A table of minimum direct gap and electron affinity for films with (110) faces

Quantum ESPRESSO calculations at the PBE+D3 level supplied the minimum direct gap and electron affinity of the 12 films with (110) faces collected here. The atomic positions and cell shapes were taken from PBE relaxations done beforehand.

| crystal | crystal structure | film | minimum direct gap (eV) | electron affinity (eV) |
|---|---|---|---|---|
| Cd2As2O7(110) | C2/m | 16.7 Å | 2.0 | 5.46 |
| BAs(110) | zinc blende | 15.3 Å | 1.4 | 4.76 |
| AlCuS2(110) | I-42d | 5.7 Å | 1.4 | 4.56 |
| In2SbP(110) | – | 9 Å, P at the surface | 0.5 | 4.41 |
| SiS2(110) | I-42d | 13.4 Å | 2.5 | 4.30 |
| In2SbAs(110) | – | 9 Å, As at the surface | 0.6 | 4.16 |
| InP(110) | zinc blende | 8.4 Å | 1.2 | 4.03 |
| InSb(110) | – | 9 Å, Sb at the surface | 0.7 | 3.86 |
| SrCa2BiP(110) | – | 9 Å, Bi at the surface | 0.6 | 3.40 |
| SiC(110) | zinc blende | 15.5 Å, H-capped | 1.7 | 3.36 |
| Sr3Ca6BiSb2P3(110) | – | 9 Å, Sb at the surface | 0.8 | 3.23 |
| NaCl(110) | rock salt | 8.0 Å | 4.3 | 2.05 |

As far as this table goes, minimum direct gap and electron affinity appear unrelated. A mean electron affinity of 4.79 eV for the 3 crystals that contain arsenic stands against 3.69 eV for all the others.